All entries are calculated values: the volume per atom, Poisson's ratio, shear modulus and elastic constant C44 of 18 crystals of space group P-3m1, computed with MACE-MPA-0+D3(BJ) using MACE.

```
crystal,volume per atom (Å³),Poisson's ratio,shear modulus (GPa),C44 (GPa)
Hf2Se3S,23.3,0.1999,28.67,15.39
SnSiO4,22.1,0.4403,11.49,1.39
Sr3SeO2,21.1,0.2733,33.61,42.63
WSeS,18.9,0.2832,32.41,6.42
ZrTi2S6,20.1,0.2553,25.29,8.58
Mg2Ga2Te2S3,23.8,0.3052,17.56,9.02
BaSr2Ti3O9,12.3,0.2417,112.57,108.61
Mg2Al2Te2S3,23.8,0.2942,19.02,10.70
AlInCu2O4,11.9,0.3601,42.39,20.01
Ga2TeSe,27.0,0.2497,19.19,13.92
Bi4As2Se3,27.7,0.3239,16.98,23.55
Zn3H4O5,8.6,0.3162,28.02,20.53
Ba2CaTi3O9,12.4,0.2557,106.86,96.83
Zr2Hf3Se10,24.2,0.1812,24.78,12.03
Mg2In2Te2S3,25.8,0.2937,16.12,10.82
BaSr2ZrTi2O9,13.1,0.2549,99.28,102.58
Mg3H4O5,8.3,0.2464,45.55,23.30
BaHfSb2O8,17.9,0.3762,17.51,11.04
```

No crystal in the table exceeds the elastic constant C44 of BaSr2Ti3O9 (108.61 GPa), and none falls below that of SnSiO4 (1.39 GPa). A higher elastic constant C44 is, for most entries, accompanied by a higher shear modulus. One exception concerns Bi4As2Se3 and WSeS. The elastic constant C44 is higher for Bi4As2Se3 (23.55 GPa) than for WSeS (6.42 GPa), whereas the shear modulus is lower for Bi4As2Se3 (16.98 GPa) than for WSeS (32.41 GPa). Among the entries, 3 crystals contain strontium. Their mean elastic constant C44 is 84.61 GPa, against 18.90 GPa for the rest of the table. Descending the group gives Mg2Al2Te2S3 10.70 GPa, Mg2Ga2Te2S3 9.02 GPa, Mg2In2Te2S3 10.82 GPa, so the elastic constant C44 does not vary monotonically with the position in the group.